### Volume per atom, density and band gap of crystals of three elements

The following table contains volume per atom, density and band gap for 9 crystals of three elements. The values were calculated with the unnamed code at the HISS level. Unlike the other values, the mean atomic mass follows from the chemical formula.

<table>
<tr><th>crystal</th><th>structure</th><th>volume per atom (Å³)</th><th>mean atomic mass (u)</th><th>density (g/cm³)</th><th>band gap (eV)</th></tr>
<tr><td>CsPbBr3</td><td>Pnma</td><td>38.53</td><td>115.96</td><td>5.00</td><td>4.0</td></tr>
<tr><td>FeRu5Sn6</td><td>C2/m</td><td>19.23</td><td>106.12</td><td>9.17</td><td>0.0</td></tr>
<tr><td>GaCu5Hg2</td><td>Fmmm</td><td>14.45</td><td>98.58</td><td>11.33</td><td>0.0</td></tr>
<tr><td>HfTiSi</td><td>P-62m</td><td>16.94</td><td>84.81</td><td>8.31</td><td>0.0</td></tr>
<tr><td>Ga2AsN</td><td>Cm</td><td>15.89</td><td>57.09</td><td>5.97</td><td>1.9</td></tr>
<tr><td>Zn2SeO</td><td>P-4m2</td><td>16.33</td><td>56.43</td><td>5.74</td><td>2.1</td></tr>
<tr><td>Zr3C2N</td><td>I4/mmm</td><td>12.51</td><td>51.95</td><td>6.89</td><td>0.0</td></tr>
<tr><td>ZnGeP2</td><td>I-42d</td><td>19.75</td><td>49.99</td><td>4.20</td><td>2.2</td></tr>
<tr><td>Cd2SiO4</td><td>I4/mmm</td><td>10.24</td><td>45.27</td><td>7.34</td><td>3.6</td></tr>
</table>

Crystals with a larger band gap tend to have a lower density. An exception is formed by Cd2SiO4 and Ga2AsN: the band gap of Cd2SiO4 (3.6 eV) is larger than that of Ga2AsN (1.9 eV), yet its density (7.34 g/cm³) is higher than that of Ga2AsN (5.97 g/cm³).